Table of formation energy and isotopically pure lattice thermal conductivity at 300 K for crystals that contain cadmium

For 9 crystals that contain cadmium, the formation energy and isotopically pure lattice thermal conductivity at 300 K were calculated with PBEsol in the unnamed code and collected in the table below.

| crystal | formation energy (eV/atom) | lattice thermal conductivity at 300 K, single isotopes (W/(m K)) |
|---|---|---|
| MgCd2SeS2 (Imm2) | -0.85 | 8 |
| Zn2Cd2Te3Se (P3m1) | -0.40 | 2 |
| CdZnS2 (I-42d) | -0.73 | 12 |
| Cd4HgTe3Se2 (R3m) | -0.39 | 2 |
| CdS (wurtzite) | -0.65 | 15 |
| ZnCd5Te4Se2 (P3m1) | -0.43 | 4 |
| GaInCdO4 (Imma) | -1.59 | 11 |
| Cd5Te4Se (R3m) | -0.41 | 4 |
| ZnCdHgTe3 (Imm2) | -0.30 | 2 |

ZnCdHgTe3 showed the highest formation energy in the table (-0.30 eV/atom), while the lowest formation energy, -1.59 eV/atom, was found for GaInCdO4. The table showed a tendency for crystals of higher formation energy to have a lower isotopically pure lattice thermal conductivity at 300 K. An exception was CdS: its formation energy of -0.65 eV/atom was higher than the -0.85 eV/atom of MgCd2SeS2, yet its isotopically pure lattice thermal conductivity at 300 K, 15 W/(m K), was higher than that of MgCd2SeS2, 8 W/(m K).